Minimum direct gap, maximum zone-centre phonon frequency without LO shift and volume per atom for crystals that contain bromine

Using rev-vdW-DF2 as implemented in VASP 6.6.1, the minimum direct gap, maximum zone-centre phonon frequency without LO shift and volume per atom were calculated for 11 crystals that contain bromine. The results are shown below.

| crystal | minimum direct gap (eV) | max. phonon at Γ, no LO shift (cm⁻¹) | volume per atom (Å³) |
|---|---|---|---|
| LiBr (I4/mmm) | 4.671 | 258 | 24.17 |
| SiBr3 (C2/m) | 3.819 | 533 | 33.06 |
| CdPbBr4 (P2/m) | 2.899 | 146 | 32.12 |
| CdPb2Br6 (P3m1) | 2.191 | 156 | 32.98 |
| SnPbBr6 (P312) | 1.545 | 194 | 35.64 |
| TiPbBr6 (P312) | 1.420 | 233 | 32.76 |
| GaSBr (Pmmn) | 1.405 | 324 | 23.06 |
| InBr (Cmcm) | 1.272 | 95 | 32.19 |
| Ga2AsBr (R3m) | 1.157 | 267 | 28.27 |
| GePbBr6 (P312) | 1.073 | 205 | 34.52 |
| La2GeBr2 (R-3m) | 0.448 | 183 | 33.20 |

For this set, the minimum direct gap and the volume per atom appear to be unrelated. TiPbBr6 and GaSBr have nearly the same minimum direct gap (1.420 eV and 1.405 eV), but clearly different volumes per atom (32.76 Å³ and 23.06 Å³).